# Lattice parameter c, band gap and volume per atom across crystals of space group I4_1/amd that contain oxygen

For 8 crystals of space group I4_1/amd that contain oxygen I calculated the lattice parameter c, band gap and volume per atom with rev-vdW-DF2, using CP2K, and collected the results below.

| crystal | c (Å) | band gap (eV) | volume per atom (Å³) |
|---|---|---|---|
| SiO2 | 8.5045 | 5.79 | 8.766 |
| HfO2 | 10.4804 | 4.45 | 13.753 |
| LiScO2 | 9.2119 | 3.87 | 10.165 |
| ZrO2 | 10.7083 | 3.82 | 14.433 |
| LiGaO2 | 8.5660 | 2.99 | 9.002 |
| TiO2 | 9.5831 | 2.00 | 11.549 |
| SnO2 | 10.4983 | 0.97 | 14.432 |
| LiTlO2 | 9.1803 | 0.33 | 12.409 |

The lattice parameter c runs from 8.5045 Å for SiO2 up to 10.7083 Å for ZrO2. Crystals with a larger volume per atom mostly have a larger lattice parameter c as well, though not in every case. LiTlO2 and LiScO2 go against this. LiTlO2 has the larger volume per atom of the two (12.409 Å³ against 10.165 Å³), yet its lattice parameter c is smaller: 9.1803 Å against 9.2119 Å.